**Computed values of electron mean free path at 300 K, density of states near the Fermi level and basal-plane phonon-limited resistivity at 300 K for elemental crystals**

The following table contains calculated electron mean free path at 300 K, density of states near the Fermi level and basal-plane phonon-limited resistivity at 300 K for 8 elemental crystals. The calculations used PBEsol as implemented in the unnamed plane-wave code.

```
crystal  structure  electron mean free path at 300 K (nm)  DOS within 0.2 eV of the Fermi level (states/eV per atom)  basal-plane phonon-limited resistivity at 300 K (μΩ cm)
Cu        P6_3/mmc                                  36.53                                                        0.3                                                        2
Pt          I4/mmm                                  10.24                                                        1.1                                                        5
Ba             bcc                                   9.41                                                        1.2                                                       30
Rh        P6_3/mmc                                   6.21                                                        1.4                                                        7
Pd            R-3m                                   4.81                                                        2.2                                                       12
Pd        P6_3/mmc                                   4.41                                                        2.2                                                       13
Pt        P6_3/mmc                                   3.41                                                        1.7                                                       14
Y             R-3m                                   2.65                                                        1.5                                                       58
```

A higher basal-plane phonon-limited resistivity at 300 K tends to accompany a shorter electron mean free path at 300 K, though not in every case. Contrary to this tendency, the electron mean free path at 300 K of Ba (9.41 nm) is longer than that of Pd (R-3m) (4.81 nm), even though the basal-plane phonon-limited resistivity at 300 K of Ba (30 μΩ cm) is higher than that of Pd (R-3m) (12 μΩ cm). Y has the highest basal-plane phonon-limited resistivity at 300 K in the table, 58 μΩ cm. The lowest value, 2 μΩ cm, belongs to Cu.